### Computed densities of states near the Fermi level for a set of crystals that contain sodium

For 7 crystals that contain sodium, the table reports densities of states near the Fermi level as obtained from calculations with TPSS. These calculations were carried out in VASP 6.6.1. The atomic positions and cell shapes had been optimised with r2SCAN in advance. The column of mean atomic masses is derived from the formulas, not from the calculations.

| crystal | structure | mean atomic mass (u) | DOS within 0.2 eV of the Fermi level (states/eV per atom) |
|---|---|---|---|
| NaSb2 | C2/m | 89 | 0.09 |
| NaWO2 | R-3m | 60 | 0.22 |
| KNa3Ga6 | I4mm | 53 | 0.06 |
| NaLaRu2O6 | Imm2 | 46 | 0.36 |
| Na2PbClF6 | Fm-3m | 40 | 0.82 |
| NaMoO2 | R-3m | 38 | 0.27 |
| Na2LiF6 | P321 | 19 | 1.72 |

Where the density of states near the Fermi level is higher, the mean atomic mass is usually lower. A counterexample is found in NaSb2 and KNa3Ga6. With 0.09 states/eV per atom against 0.06 states/eV per atom, NaSb2 has the higher density of states near the Fermi level. With 89 u against 53 u, its mean atomic mass is still higher than that of KNa3Ga6. The density of states near the Fermi level ranges from 0.06 states/eV per atom for KNa3Ga6 to 1.72 states/eV per atom for Na2LiF6.